The table lists the density, volume per atom and Drude plasma energy of 10 crystals of two elements. All values were calculated with PBEsol in Quantum ESPRESSO.

| crystal | density (g/cm³) | volume per atom (Å³) | Drude plasma energy (eV) |
|---|---|---|---|
| NiCu2 (I4/mmm) | 9.4 | 10.900 | 6.34 |
| AlNi (P4/mmm) | 6.1 | 11.722 | 7.22 |
| AlRh (CsCl type) | 8.2 | 13.139 | 4.92 |
| LiPd3 (Cu3Au type) | 9.7 | 13.936 | 5.55 |
| CuAu (P4/mmm) | 15.3 | 14.165 | 8.30 |
| TaAl (P4/mmm) | 10.6 | 16.339 | 5.37 |
| Ta3Mo (Fm-3m) | 15.6 | 16.968 | 8.46 |
| ScSb (rock salt) | 5.7 | 24.415 | 3.07 |
| LaMg (CsCl type) | 4.5 | 29.934 | 3.84 |
| CaLi (CsCl type) | 1.3 | 30.598 | 5.37 |

Where the Drude plasma energy is higher, the density is usually higher too. Compare AlNi and TaAl. The Drude plasma energy is 7.22 eV for AlNi and 5.37 eV for TaAl. The density of AlNi, 6.1 g/cm³, is nevertheless lower than that of TaAl, 10.6 g/cm³.